What follows are the calculated ionisation energy and minimum direct gap of 17 films with (11-20) faces. The method was PBEsol, and the program was the unnamed code.

```
crystal            crystal structure                   film  ionisation energy (eV)  minimum direct gap (eV)
GaAlP2(11-20)                    R3m                  5.8 Å                    5.58                     0.42
GaInTe2(11-20)                  R-3m                  4.2 Å                    5.20                     0.44
MgZnO2(11-20)                   R-3m                  7.5 Å                    4.76                     0.81
Al4Sb3As(11-20)                  R3m                 10.7 Å                    4.95                     0.87
Al4SbAsP2(11-20)                 R3m                  8.0 Å                    5.21                     1.12
Ge3TeSeS(11-20)                 P3m1                  4.0 Å                    4.98                     1.12
ZnCd2HgO4(11-20)                P3m1                  5.2 Å                    5.70                     1.14
Mg3ZnO4(11-20)                  R-3m                  7.5 Å                    4.64                     1.36
Al2GaAs2P(11-20)                P3m1                  7.9 Å                    5.36                     1.37
In2AsN(11-20)                    R3m                  3.9 Å                    5.26                     1.51
Mg2Zn2Se3O(11-20)                  –  8 Å, O at the surface                    5.42                     1.70
Zn5Te3S2(11-20)                  R3m                  8.2 Å                    5.43                     1.84
AlGa3InP5(11-20)                 R3m                  3.9 Å                    5.67                     1.97
Be2CdHgS4(11-20)                P3m1                  5.6 Å                    6.01                     2.08
InF3(11-20)                     R-3c                 13.5 Å                    9.59                     2.86
NaLiCl2(11-20)                  R-3m                  9.4 Å                    6.36                     4.66
RbSbF6(11-20)                    R-3                  7.7 Å                    9.75                     5.33
```

In most cases, the crystals with the larger minimum direct gap also show the higher ionisation energy. Mg3ZnO4(11-20) and GaAlP2(11-20) break the pattern. The minimum direct gap of Mg3ZnO4(11-20), 1.36 eV, is larger than the 0.42 eV of GaAlP2(11-20). Even so, its ionisation energy is lower: 4.64 eV against 5.58 eV. At the top of the minimum direct gap scale sits RbSbF6(11-20), with 5.33 eV. At the bottom sits GaAlP2(11-20), with 0.42 eV.